Below are the minimum direct gaps of 6 crystals that contain aluminium. They come from SOGGA11-X calculations in VASP 6.6.1. The crystal structures were relaxed with r2SCAN beforehand. The column for mean atomic mass is derived from the formula rather than calculated.

| crystal | structure | mean atomic mass (u) | minimum direct gap (eV) |
|---|---|---|---|
| AlAgSnTe4 | I-4 | 109 | 3.1 |
| ZrAlAgTe4 | I-4 | 105 | 3.5 |
| Al2O3 | Cmc2_1 | 20 | 8.0 |
| Al2O3 | Cmcm | 20 | 8.9 |
| Al2O3 | C2/m | 20 | 9.3 |
| Al2O3 | R-3c | 20 | 10.5 |

The minimum direct gap is largest for Al2O3 (R-3c), at 10.5 eV, and smallest for AlAgSnTe4, at 3.1 eV. The minimum direct gap largely runs against the mean atomic mass. Crystals with a higher mean atomic mass mostly show a smaller minimum direct gap.